This table collects the calculated ionisation energy, surface energy and electron affinity of 7 films that contain scandium. VASP serves for all calculations, which use PBE.

| crystal | crystal structure | film | ionisation energy (eV) | surface energy (J/m²) | electron affinity (eV) |
|---|---|---|---|---|---|
| ScPO4(110) | I4_1/amd | 4.7 Å | 7.838 | 0.7 | 3.80 |
| Ba2ScTaS6(11-20) | R-3 | 3.5 Å | 5.362 | 0.7 | 5.34 |
| ScGaO3(001) | C2/m | 5.9 Å | 6.578 | 1.1 | 3.96 |
| Sc2AlInN4(010) | C2/m | 6.4 Å | 3.935 | 1.9 | 3.45 |
| YSc5N6(100) | C2/m | 14.6 Å | 3.352 | 2.7 | 3.33 |
| YSc2Al2N5(100) | C2/m | 9.2 Å | 5.004 | 2.7 | 4.79 |
| YSc4N5(100) | C2/m | 18.8 Å | 3.808 | 2.8 | 3.51 |

- The 4 crystals that contain nitrogen have a mean surface energy of 2.5 J/m², and the remaining ones a mean surface energy of 0.8 J/m².
- A higher ionisation energy mostly goes with a lower surface energy in this set.
- One exception is ScGaO3(001): its ionisation energy is higher than that of Ba2ScTaS6(11-20) (6.578 eV against 5.362 eV), yet its surface energy is higher (1.1 J/m² against 0.7 J/m²).